**Band gap and mean nearest-neighbour distance of crystals of space group I-4 that contain sulfur**

For 11 crystals of space group I-4 that contain sulfur, we calculate the band gap and mean nearest-neighbour distance with PBE, running the calculations in VASP 6.6.1, and collect the results in the table below. These calculations do not show whether all of these crystals can actually be made, and some of them exist only on paper.

\begin{tabular}{lrr}
\hline
crystal & band gap (eV) & mean nearest-neighbour distance (Å) \\
\hline
GaCuBS4 & 0.0 & 2.0479 \\
ZrWS4 & 0.0 & 2.2944 \\
GaTlCu2S4 & 0.0 & 2.3562 \\
AlGaAu2S4 & 0.3 & 2.3514 \\
BaCoSnS4 & 0.6 & 2.4598 \\
GaInAg2S4 & 0.6 & 2.4046 \\
LiIn2CuS4 & 0.8 & 2.3916 \\
AlGaCu2S4 & 1.1 & 2.2971 \\
AlGaAg2S4 & 1.4 & 2.3560 \\
SiSnS4 & 2.3 & 2.1926 \\
Li2CdSiS4 & 3.1 & 2.2792 \\
\hline
\end{tabular}

The band gap and the mean nearest-neighbour distance show no clear relation in this table.